Listed below are the mean nearest-neighbour distance and maximum zone-centre phonon frequency without LO shift of 14 crystals of two elements, as obtained from calculations at the PBE level with Quantum ESPRESSO. The column for mean atomic mass is derived from the chemical formulae rather than from the calculations.

| crystal | mean nearest-neighbour distance (Å) | max. phonon at Γ, no LO shift (cm⁻¹) | mean atomic mass (u) |
|---|---|---|---|
| Ge3N4 (P6_3/m) | 1.853 | 867.7 | 39 |
| NiS (P4_2/mmc) | 2.204 | 400.7 | 45 |
| SrGe2 (CdI2 type) | 2.800 | 209.8 | 78 |
| SrP2 (I4/mmm) | 2.387 | 584.5 | 50 |
| AgBr (zinc blende) | 2.735 | 97.3 | 94 |
| InAs (zinc blende) | 2.679 | 200.2 | 95 |
| CaPb3 (Cu3Au type) | 3.507 | 143.4 | 165 |
| RbCl (rock salt) | 3.345 | 102.7 | 60 |
| TeS3 (Im-3m) | 2.762 | 224.2 | 56 |
| NiMo (CsCl type) | 2.593 | 42.0 | 77 |
| SiO2 (fluorite) | 1.985 | 605.6 | 20 |
| TaAs (WC type) | 2.633 | 241.2 | 128 |
| CrSi2 (P6_422) | 2.472 | 466.8 | 36 |
| MnZn (CsCl type) | 2.617 | 232.5 | 60 |

With a maximum zone-centre phonon frequency without LO shift of 867.7 cm⁻¹, Ge3N4 stands at the top of the set. NiMo stands at the bottom, with 42.0 cm⁻¹. Crystals with a higher maximum zone-centre phonon frequency without LO shift tend to have a smaller mean nearest-neighbour distance, although the trend is not without exceptions. One departure from the trend concerns SrGe2 and NiMo. With 209.8 cm⁻¹ against 42.0 cm⁻¹, SrGe2 has the higher maximum zone-centre phonon frequency without LO shift, but its mean nearest-neighbour distance (2.800 Å) is larger than that of NiMo (2.593 Å).